**Calculated minimum optical phonon frequency, volume per atom, density and maximum zone-centre phonon frequency without LO shift for crystals of two elements**

The minimum optical phonon frequency, volume per atom, density and maximum zone-centre phonon frequency without LO shift of 16 crystals of two elements are tabulated below. I obtained them from calculations with PBE, carried out in VASP.

| crystal | structure | min. optical phonon at Γ (cm⁻¹) | volume per atom (Å³) | density (g/cm³) | max. phonon at Γ, no LO shift (cm⁻¹) |
|---|---|---|---|---|---|
| AgSe3 | Im-3m | 80.34 | 21.64 | 6.61 | 155 |
| Co2Cu | P4/mmm | -127.05 | 13.73 | 7.32 | 320 |
| PtS | P4_2/mmc | 104.20 | 19.02 | 9.91 | 455 |
| HgTe | P6_422 | -26.95 | 32.92 | 8.28 | 134 |
| Hf3N4 | Fd-3m | 63.19 | 13.30 | 10.55 | 797 |
| RhSn | NiAs type | 136.42 | 19.56 | 9.41 | 196 |
| AlCu | R-3m | 163.66 | 13.82 | 5.44 | 293 |
| Ag2Se | I4/mmm | 42.91 | 22.28 | 7.32 | 68 |
| ZrSe2 | fluorite | 114.10 | 23.95 | 5.76 | 150 |
| SnO2 | P3_121 | 94.20 | 18.34 | 4.55 | 753 |
| RhSi | P2_13 | 101.48 | 13.13 | 8.28 | 347 |
| LiZn | Fd-3m | 133.92 | 14.67 | 4.09 | 391 |
| Al2O3 | C2/m | 189.30 | 9.65 | 3.51 | 806 |
| CrN | WC type | 560.97 | 8.06 | 6.80 | 574 |
| ZrTe | WC type | 197.09 | 24.26 | 7.49 | 199 |
| MgS | P3m1 | 35.32 | 23.06 | 2.03 | 410 |

I find the highest maximum zone-centre phonon frequency without LO shift for Al2O3, 806 cm⁻¹, and the lowest maximum zone-centre phonon frequency without LO shift for Ag2Se, 68 cm⁻¹. Maximum zone-centre phonon frequency without LO shift and volume per atom broadly move in opposite directions. Most crystals with a higher maximum zone-centre phonon frequency without LO shift have a smaller volume per atom. Not every crystal fits. Compared with RhSi, SnO2 has a higher maximum zone-centre phonon frequency without LO shift (753 cm⁻¹ versus 347 cm⁻¹) but a larger volume per atom (18.34 Å³ versus 13.13 Å³). Taking only the 3 crystals that contain selenium, I get a mean maximum zone-centre phonon frequency without LO shift of 124 cm⁻¹, compared with 437 cm⁻¹ for all other entries. As usual for PBE, the densities are probably slightly too low because the volumes are slightly too large. For the table of phonon frequencies, the convention I follow is that a negative number marks an imaginary frequency. An imaginary frequency indicates that this form of the structure is not stable.